We calculated the refractive index and elastic constant C44 of 10 crystals of space group P4/mmm with PBEsol in VASP. The table gives the values.

```
crystal,long-wavelength refractive index,C44 (GPa)
Ca2TiSiO6,2.3,135.33
SrCaSn2O6,2.1,71.86
RbHf2AlO6,2.0,49.81
SrZrTeO2,2.7,19.36
CaLi4Se2I2,2.1,10.32
Rb2PtCl4,1.7,7.93
YHF2,1.5,7.47
K2PtBr4,1.8,5.96
CsRbF2,1.6,4.85
BaNa4S2Cl2,1.8,4.24
```

The refractive index and the elastic constant C44 mostly rose together: crystals with a higher refractive index generally showed a higher elastic constant C44. The tendency did not hold for BaNa4S2Cl2 and YHF2. Although the refractive index of BaNa4S2Cl2 was higher (1.8, compared with 1.5), its elastic constant C44 came out lower (4.24 GPa, compared with 7.47 GPa). Another exception was found for SrZrTeO2 and SrCaSn2O6. Although the refractive index of SrZrTeO2 was higher (2.7, compared with 2.1 for SrCaSn2O6), its elastic constant C44 of 19.36 GPa was lower than the 71.86 GPa of SrCaSn2O6. Ca2TiSiO6 gave the highest elastic constant C44 of all the crystals listed (135.33 GPa), and BaNa4S2Cl2 gave the lowest elastic constant C44 (4.24 GPa).